### Calculated density and volume per atom of crystals that contain cobalt

We look at 15 crystals that contain cobalt in this table. The columns hold the density and volume per atom. Every value was calculated with VASP using MS2.

```
crystal      structure  density (g/cm³)  volume per atom (Å³)
CoSi             P2_13             6.89                  10.5
LaCoO3            R-3c             7.46                  10.9
CoNiSiGe          P4mm             7.83                  11.6
CoGe             P2_13             9.19                  11.9
CoRuSiGe          P4mm             8.86                  12.2
Al2CoRu         I4/mmm             7.22                  12.3
TaCo2Ir         P4/mmm            16.09                  12.7
CoNi3Si8          Cmmm             4.98                  12.8
Ti4CoNi3Si4         Pm             5.82                  12.8
TiCo           WC type             6.73                  13.2
CoNi2RuSi8        P2/m             5.23                  13.3
Ti2TaCoSi4        Pmmm             6.70                  13.9
Co5CuSn6         P-3m1             8.90                  16.7
CoCuAu4Sn2        I4mm            14.03                  17.0
CoCuSn2          P-3m1             8.74                  17.1
```

In this set, TaCo2Ir has the highest density: 16.09 g/cm³. CoNi3Si8 lies at the other end, with 4.98 g/cm³. Look at the volume per atom and density columns side by side. No clear trend appears in this set. A crystal's density is its mean atomic mass divided by its volume per atom. In u and Å³, the conversion factor to g/cm³ is 1.6605. Compare two groups. Group one: the 4 crystals that contain nickel, with a mean density of 5.96 g/cm³. Group two: the rest, with 9.16 g/cm³.

Not all of these crystals may be possible to make. Calculations of this kind do not show it, and some exist only on paper.